### Calculated effective hole mass and minimum direct gap of crystals of two elements

Calculations with LDA, carried out in GPAW 26.7.0, give the effective hole mass and minimum direct gap of the 17 crystals of two elements listed below. Prior to the calculations reported here, each structure was relaxed with PBEsol.

```
crystal     structure  hole mass (mₑ)  minimum direct gap (eV)
SiO2             Ama2             3.8                    6.441
Al2O3            C2/m             4.1                    4.856
PbF2             Pnma             1.6                    4.366
Si3N4          P6_3/m             1.0                    4.356
ZrO2           Pca2_1             1.9                    3.921
MgS            P6_3mc             0.7                    3.210
Li2Te    antifluorite             0.4                    3.150
BP           wurtzite             0.4                    2.808
MgSe        rock salt             0.3                    2.379
CeO2         fluorite             1.3                    2.020
GeSe2           I-42d             0.4                    1.551
PtP2             Pa-3             0.2                    1.521
Al2Se3             R3             1.1                    0.953
CdS          wurtzite             0.3                    0.949
CdS            P6_3mc             0.3                    0.882
WSe3           P4/ncc             0.6                    0.533
CdSe         wurtzite             0.1                    0.409
```

On the whole, a larger minimum direct gap goes with a larger effective hole mass in this table. Li2Te and Al2Se3 run against this tendency: the minimum direct gap of Li2Te is larger (3.150 eV against 0.953 eV), yet its effective hole mass is smaller (0.4 mₑ against 1.1 mₑ). Another counterexample is provided by MgSe and WSe3. With 2.379 eV, MgSe has a larger minimum direct gap than WSe3, which has 0.533 eV, but the effective hole mass of MgSe, 0.3 mₑ, is smaller than that of WSe3, 0.6 mₑ.